## Oxygen interstitials: calculated defect formation energy and maximum gap near the Fermi level

This table collects our PBE+D3(BJ) results for the defect formation energy and maximum gap near the Fermi level of 9 oxygen interstitials. We run all calculations in Quantum ESPRESSO.

```
crystal,crystal structure,defect,defect formation energy (eV),max. gap near the Fermi level (eV)
GeS2,P4_2/nmc,"O interstitial, cell of 25 atoms",-0.315,0.97
CdH2O2,P-3m1,"O interstitial, −1.6% biaxial strain in the (0001) plane, cell of 46 atoms",1.074,1.51
MgZn2Sn3O6,Pm,"O interstitial, cell of 25 atoms",-2.853,1.23
InSe,P-6m2,"O interstitial, cell of 33 atoms",-1.567,0.42
Be3CS,P3m1,"O interstitial, −1.2% biaxial strain in the (0001) plane, cell of 36 atoms",-1.434,1.88
Hg2GeO4,Fddd,"O interstitial, cell of 29 atoms",1.661,0.92
GaIn3Te4,P3m1,"O interstitial, cell of 33 atoms",-1.004,0.35
BiSb3Se6,R3m,"O interstitial, cell of 31 atoms",-0.336,0.22
GaInS2,R3m,"O interstitial, cell of 29 atoms",-0.543,1.24
```

The maximum gap near the Fermi level is largest for the O interstitial in Be3CS, at 1.88 eV, and smallest for the O interstitial in BiSb3Se6, at 0.22 eV. Sorting by defect formation energy leaves the maximum gap near the Fermi level without a clear pattern. Averaged over the 3 crystals that contain sulfur, the maximum gap near the Fermi level is 1.36 eV, against 0.78 eV for the remaining crystals.

The defects are neutral, and their energies refer to atoms exchanged with the pure elements.